The table below lists the net spin moment per atom and band gap of 8 crystals that contain fluorine, calculated with HSE06 in the unnamed code. The crystal structures were relaxed with PBEsol before these calculations. The mean atomic mass needs no calculation, since the formula alone fixes it.

| crystal | structure | net moment per atom (μB) | band gap (eV) | mean atomic mass (u) |
|---|---|---|---|---|
| Fe4Se3F5 | Cmcm | 1.2 | 0.00 | 46.27 |
| VAsF | Cmmm | 0.8 | 0.00 | 48.29 |
| TiF2 | fluorite | 0.7 | 2.78 | 28.62 |
| VPF | Cmmm | 0.4 | 0.00 | 33.64 |
| VNF | Cmmm | 0.3 | 0.00 | 27.98 |
| Na2GaNiF7 | Imma | 0.2 | 5.66 | 27.94 |
| NiF2 | rutile | 0.0 | 5.97 | 32.23 |
| ZrVF6 | Fm-3m | 0.0 | 2.90 | 32.02 |

For the 4 crystals that contain vanadium, the mean band gap is 0.72 eV, while the other crystals average 3.60 eV. As a rule, the band gap goes down as the net spin moment per atom goes up, though not in every case. TiF2 and VNF go against this: TiF2 has a net spin moment per atom of 0.7 μB and VNF one of 0.3 μB, but the band gap is 2.78 eV for TiF2 and 0.00 eV for VNF, so that of TiF2 is larger.